The band gap, volume per atom and formation energy of crystals that contain boron

Here I collect 8 crystals that contain boron together with their band gap, volume per atom and formation energy. All values come from my own revPBE calculations in SIESTA 5.4.2.

| crystal | structure | band gap (eV) | volume per atom (Å³) | formation energy (eV/atom) |
|---|---|---|---|---|
| FeNiMo4B4 | C2/m | 0.0 | 10.455 | -0.4750 |
| BC2N | Pmm2 | 1.8 | 6.038 | -0.2129 |
| CrB | I4_1/amd | 0.0 | 8.425 | -0.5254 |
| B4C | R-3m | 1.4 | 7.576 | -0.0465 |
| InBN2 | P3m1 | 0.8 | 11.010 | 0.1817 |
| MgB2C2 | P-3m1 | 2.0 | 7.631 | -0.0041 |
| GaBSb2 | P3m1 | 0.0 | 24.782 | 0.2820 |
| BPC2 | Pmm2 | 0.4 | 8.566 | 0.1910 |

On the whole, crystals with a larger band gap have a smaller volume per atom, though the rule is not strict. Compare InBN2 and CrB. The band gap is 0.8 eV for InBN2 and 0.0 eV for CrB, the volume per atom 11.010 Å³ and 8.425 Å³. Here the crystal with the larger band gap has the larger volume per atom, contrary to the trend. The mean band gap is 1.4 eV for the 4 crystals that contain carbon and 0.2 eV for all others.